## Density and mean nearest-neighbour distance for a set of crystals that contain sulfur

For this report I calculated the density and mean nearest-neighbour distance of 14 crystals that contain sulfur, using PBEsol in VASP, and the results are gathered in the table below. The mean atomic mass was not calculated but simply worked out from each formula.

```
crystal        structure  density (g/cm³)  mean nearest-neighbour distance (Å)  mean atomic mass (u)
ZnAu2SnSe3S           Cm             7.20                               2.4250                 105.9
LuS          zinc blende             6.73                               2.5504                 103.5
Cd3SeS2           I4/mmm             6.43                               2.6884                  80.1
Cd2HgS3           Cmc2_1             5.76                               2.5284                  86.9
ScPb2BiS6          Fm-3m             5.72                               2.6691                  86.1
Cu2HgGeS4             P1             5.53                               2.2741                  66.1
Y4SO5           P2_12_12             5.07                               2.2437                  46.8
Sr2SO             P4/mmm             4.14                               2.8182                  55.8
Cs2MnS2             Ibam             4.03                               2.8406                  77.0
Mg3Zn2S5          I4/mmm             3.61                               2.5422                  36.4
NbSF2             P4/mmm             3.52                               2.1040                  40.7
Mg2AlAgS4           Aem2             2.99                               2.3263                  39.0
CaS2                Immm             2.55                               2.3694                  34.7
NaLiS2             P-3m1             2.06                               2.4434                  23.5
```

On the whole, crystals with a higher density also have a higher mean atomic mass, although the pattern is not perfect. Y4SO5 goes against this. Its density is higher than that of Cs2MnS2 (5.07 g/cm³ against 4.03 g/cm³), yet its mean atomic mass is lower (46.8 u against 77.0 u).

Although the atoms of Cs2MnS2 are heavier, it is the less dense of the two because they take up more room, with a volume per atom of 31.691 Å³ compared with 15.312 Å³ for Y4SO5. Density is the mean atomic mass divided by the volume per atom, so this fully accounts for the difference. The density is highest for ZnAu2SnSe3S, at 7.20 g/cm³, and lowest for NaLiS2, at 2.06 g/cm³.

It should be remembered that these calculations cannot tell us whether every one of these crystals can be made. Some are known only on paper.